Indium-doped crystals that contain selenium: distance to the site's neighbours, change in volume per atom and substitution energy

The table holds 9 indium-doped crystals that contain selenium with their distance to the site's neighbours, change in volume per atom and substitution energy, all calculated with PBEsol using the unnamed plane-wave code.

```
crystal       crystal structure                      defect  mean distance to neighbours (Å)  change in volume (%)  substitution energy (eV)
ZnH4SeN2                   P2_1  In-doped, cell of 32 atoms                            2.355                   5.8                       1.5
MgCdSeS                    P3m1  In-doped, cell of 36 atoms                            2.608                   1.1                       0.9
Zn3CdSe4                  P-43m  In-doped, cell of 32 atoms                            2.633                   1.6                       1.1
Cd6Se5S                      R3  In-doped, cell of 24 atoms                            2.652                   1.5                       0.9
CuAgHgSiSe4                 I-4  In-doped, cell of 32 atoms                            2.733                   0.6                      -0.2
Cd3Hg3Te4Se2               P3m1  In-doped, cell of 36 atoms                            2.786                   0.8                       0.6
CaPd5Se                  P4/mmm  In-doped, cell of 28 atoms                            2.834                  -0.8                       0.1
Cd4Te3Se                     Pm  In-doped, cell of 32 atoms                            2.836                   1.1                       0.7
Sn3PbSe4                  Pm-3m  In-doped, cell of 32 atoms                            3.002                  -0.4                       0.2
```

As a rough rule, a higher substitution energy comes with a larger change in volume per atom in these crystals. In-doped CaPd5Se and In-doped CuAgHgSiSe4 do not fit the trend: substitution energy 0.1 eV against -0.2 eV, yet change in volume per atom -0.8 % against 0.6 %, so the change in volume per atom of In-doped CaPd5Se is smaller. In-doped ZnH4SeN2 has the highest substitution energy in the table (1.5 eV), and In-doped CuAgHgSiSe4 has the lowest substitution energy (-0.2 eV). All defects are neutral, and the energies are for atoms exchanged with the pure elements.